For 8 crystals of space group Imm2, the maximum atomic spin moments were calculated with r2SCAN using VASP. The results are collected in the following table. The crystal structures had been relaxed with PBE+U beforehand. The column for mean atomic mass requires no calculation, since it is determined by the chemical formula.

```
crystal      max. spin moment of an atom (μB)  mean atomic mass (u)
BaCdNi4O8                                 1.7                    44
Ni2W2Pb4O13                               1.8                    72
CsMnGaO4                                  2.8                    46
BaFe4PbO8                                 3.8                    50
BaCdFe4O8                                 3.8                    43
CrFe4NiO8                                 4.1                    33
Li2Fe2F7                                  4.2                    24
Na2Mn2F7                                  4.4                    26
```

Ordering the crystals by mean atomic mass shows that the maximum atomic spin moment mostly runs the other way. Those with a higher mean atomic mass usually have a smaller maximum atomic spin moment. The trend does not hold for all pairs. The mean atomic mass of BaFe4PbO8 is higher than that of BaCdNi4O8 (50 u against 44 u), but its maximum atomic spin moment is larger (3.8 μB against 1.7 μB). A comparison of group means shows that the 4 crystals that contain iron average 4.0 μB in maximum atomic spin moment, and the others 2.7 μB. Not all of these crystals need exist in practice. Calculations of this kind cannot show whether they can be made, and some exist only on paper.